Maximum atomic spin moment and gap between filled and empty levels of point defects in crystals that contain oxygen

The table below lists the maximum atomic spin moment and gap between filled and empty levels of 9 point defects in crystals that contain oxygen, all calculated with PBE+D3 in GPAW. The crystal structures used here had already been relaxed with PBE, which is a different method.

```
crystal	crystal structure	defect	max. spin moment of an atom (μB)	gap between filled and empty levels (eV)
CsLiSO4	P6_3	Ba-doped, cell of 28 atoms	0.1	0.226
SiO2	P4_12_12	12.5% Sb	0.2	0.625
KBe2BO3F2	R32	Ge-doped, cell of 36 atoms	0.2	0.983
ZnIn2O4	spinel	In vacancy, cell of 27 atoms	0.3	0.000
Li2Al3AgO6	C2/m	Li-on-Al antisite (site 1 of 2), cell of 36 atoms	0.3	0.000
Ba2I2O	Ibam	25% Te	0.3	0.162
MgZnSiGeO6	R3	Ge vacancy, cell of 39 atoms	0.3	0.000
GeSnO4	Pmn2_1	Ge vacancy, cell of 23 atoms	0.4	0.000
SnSiO4	C222_1	Si vacancy, cell of 23 atoms	0.6	1.075
```

In this table, the maximum atomic spin moment and the gap between filled and empty levels show no clear relation to each other.